### Computed minimum direct gaps for a set of crystals that contain iodine

Table 1 gives calculated values of minimum direct gaps for 7 crystals that contain iodine. The calculations used PBE0 and were run in VASP. The crystal structures were relaxed beforehand with PBE+D3(BJ). Unlike the other columns, the mean atomic mass comes from the formula alone.

| crystal | minimum direct gap (eV) | mean atomic mass (u) |
|---|---|---|
| ScAuI4 (C2/m) | 1.93 | 125 |
| NaYI2F2 (R3m) | 2.25 | 67 |
| TiPbI6 (R3) | 2.35 | 127 |
| Sb4Se3SI4 (Pm) | 2.60 | 105 |
| HfTiI8 (P2) | 2.70 | 124 |
| Bi4Se3SI4 (Pm) | 2.86 | 134 |
| ZrHfI4Cl4 (P2) | 3.56 | 92 |

At 3.56 eV, the minimum direct gap of ZrHfI4Cl4 is the largest in the set. At 1.93 eV, that of ScAuI4 is the smallest. The minimum direct gap and the mean atomic mass do not appear to be related in any clear way in these data.